# Table of mean nearest-neighbour distance, minimum direct gap and density for crystals that contain antimony

This table collects calculated mean nearest-neighbour distance, minimum direct gap and density for 12 crystals that contain antimony, obtained with revTPSS in VASP 6.6.1. The column for mean atomic mass is derived from the formula alone.

```
crystal       structure  mean nearest-neighbour distance (Å)  mean atomic mass (u)  minimum direct gap (eV)  density (g/cm³)
YNiSb      half-Heusler                               2.7210                    90                    1.238              7.2
Ga2SbP            P-4m2                               2.4657                    73                    0.202              5.0
TiCoSb     half-Heusler                               2.5202                    76                    1.836              7.7
Li3Sb             Fm-3m                               2.8085                    36                    2.792              3.5
Al2SbAs           P-4m2                               2.5380                    63                    0.771              4.0
Al4SbAsP2          Pmm2                               2.4384                    46                    0.699              3.3
YPdSb      half-Heusler                               2.8288                   106                    1.075              7.6
Al2SbP            P-4m2                               2.4777                    52                    0.644              3.5
Cs3SbBr6          Fm-3m                               3.1842                   100                    3.027              3.5
B4SbP3             Amm2                               1.9894                    32                    0.439              4.1
BSbO4            P3_121                               1.5536                    33                    2.492              4.7
YPtSb      half-Heusler                               2.8348                   135                    0.471              9.6
```

- As a tendency, the mean atomic mass grows with the mean nearest-neighbour distance across these crystals.
- Li3Sb has a larger mean nearest-neighbour distance than Ga2SbP (2.8085 Å against 2.4657 Å), yet its mean atomic mass is lower: 36 u against 73 u.
- The mean nearest-neighbour distance ranges from 1.5536 Å for BSbO4 to 3.1842 Å for Cs3SbBr6.
- Replacing one element by the next in its group raises the mean nearest-neighbour distance at each step: YNiSb 2.7210 Å, YPdSb 2.8288 Å, YPtSb 2.8348 Å.
- With 2.8085 Å and 2.8348 Å, the mean nearest-neighbour distance of Li3Sb and YPtSb is almost equal. Their mean atomic mass differs clearly, 36 u for Li3Sb and 135 u for YPtSb.